The following table collects calculated minimum optical phonon frequency, density and minimum direct gap for 12 crystals that contain silicon. We obtain them with HISS in the unnamed code.

| crystal | structure | min. optical phonon at Γ (cm⁻¹) | density (g/cm³) | minimum direct gap (eV) |
|---|---|---|---|---|
| SiPb2O4 | I4/mmm | -108.8 | 9.24 | 3.46 |
| Cd2SiO4 | I4/mmm | 103.0 | 7.34 | 4.92 |
| Hf2SiGeO8 | I-4m2 | 141.1 | 7.32 | 8.17 |
| HfZn2SiO6 | R3 | 64.7 | 7.32 | 6.56 |
| Zn2SiSnO6 | R3 | 109.5 | 6.46 | 5.48 |
| SiGeSn2O8 | I-4m2 | 108.4 | 6.02 | 5.17 |
| Sr2SiO4 | I4/mmm | 152.7 | 5.38 | 7.06 |
| CdSiAs2 | I-42d | 58.8 | 5.11 | 1.97 |
| Zr2SiGeO8 | I-4m2 | 137.3 | 5.09 | 7.83 |
| Ti2SiGeO8 | I-4m2 | 116.8 | 4.57 | 5.35 |
| MgSiO3 | Cmcm | 210.8 | 4.18 | 8.64 |
| Mg2Si | antifluorite | 267.0 | 2.01 | 2.92 |

The minimum optical phonon frequency ranges from -108.8 cm⁻¹ for SiPb2O4 to 267.0 cm⁻¹ for Mg2Si. In most cases, a crystal with a higher density shows a lower minimum optical phonon frequency. The tendency does not hold for Hf2SiGeO8 and CdSiAs2. Although Hf2SiGeO8 has a higher density (7.32 g/cm³ against 5.11 g/cm³), its minimum optical phonon frequency is higher than that of CdSiAs2 (141.1 cm⁻¹ against 58.8 cm⁻¹). The table lists imaginary frequencies as negative numbers. Any such value shows that the structure, as given, is not stable.